# Calculated band gaps of crystals that contain gallium

None of the numbers below were measured. The band gaps of these 10 crystals that contain gallium were calculated with PBE+D3(BJ) in CP2K. Before these calculations, the structures had been relaxed with LDA. The mean atomic mass is not a calculated result. It follows directly from each crystal's formula.

| crystal | structure | band gap (eV) | mean atomic mass (u) |
|---|---|---|---|
| La2AlGaO6 | R-3 | 4.38 | 47.05 |
| Al5GaN6 | P31m | 4.03 | 24.06 |
| Al2GaInN4 | P-42m | 2.07 | 36.82 |
| GaP | wurtzite | 1.44 | 50.35 |
| GaB2AsN2 | Cm | 0.24 | 32.38 |
| GaInSbAs | R3m | 0.00 | 95.31 |
| GaAs | Pa-3 | 0.00 | 72.32 |
| GaCuO2 | R3m | 0.00 | 41.32 |
| GaInSb2 | R3m | 0.00 | 107.02 |
| GaInBiAs | P3m1 | 0.00 | 117.11 |

Look down the table and a trend appears: crystals whose band gap is larger usually have a mean atomic mass that is lower. The trend does not hold for La2AlGaO6 and GaB2AsN2. With 4.38 eV against 0.24 eV, La2AlGaO6 is the one whose band gap is larger, but its mean atomic mass is higher (47.05 u against 32.38 u). GaP and GaCuO2 break the pattern too: GaP has the larger band gap (1.44 eV against 0.00 eV), yet its mean atomic mass is higher than that of GaCuO2 (50.35 u against 41.32 u). The 3 crystals that contain aluminium have a mean band gap of 3.49 eV, compared with 0.24 eV for the rest.